**Results: substitution energy, maximum atomic spin moment and maximum gap near the Fermi level of point defects in crystals that contain nitrogen**

The table below lists the substitution energy, maximum atomic spin moment and maximum gap near the Fermi level of 6 point defects in crystals that contain nitrogen, as calculated with PBE in VASP 6.6.1.

\begin{tabular}{lrrrrr}
\hline
crystal & crystal structure & defect & substitution energy (eV) & max. spin moment of an atom (μB) & max. gap near the Fermi level (eV) \\
\hline
HfSi5N8 & Pm & Bi-doped, cell of 42 atoms & 7.15 & 0.19 & 1.447 \\
Hf3Si3N8 & R3 & Ge-doped, cell of 28 atoms & 4.27 & 0.21 & 1.166 \\
Ge2SiN4 & I-42d & O-doped, cell of 28 atoms & -0.67 & 0.29 & 1.144 \\
ZrSi5N8 & I-4 & V-doped, cell of 28 atoms & 0.97 & 0.87 & 1.068 \\
Si5GeN8 & Pm & Se-doped, cell of 28 atoms & 6.39 & 0.09 & 0.984 \\
TiHgN2 & P3m1 & Si-doped, cell of 36 atoms & 3.49 & 0.11 & 0.559 \\
\hline
\end{tabular}

Of the crystals listed, Bi-doped HfSi5N8 has the highest substitution energy, 7.15 eV, and O-doped Ge2SiN4 has the lowest substitution energy, -0.67 eV. In general, the maximum atomic spin moment is smaller where the substitution energy is higher. A counterexample is Bi-doped HfSi5N8, whose substitution energy (7.15 eV) is higher than that of Se-doped Si5GeN8 (6.39 eV) but whose maximum atomic spin moment (0.19 μB) is larger than the value for Se-doped Si5GeN8 (0.09 μB). Neutral defects are considered, with energies referred to the pure elements as the source and sink of atoms.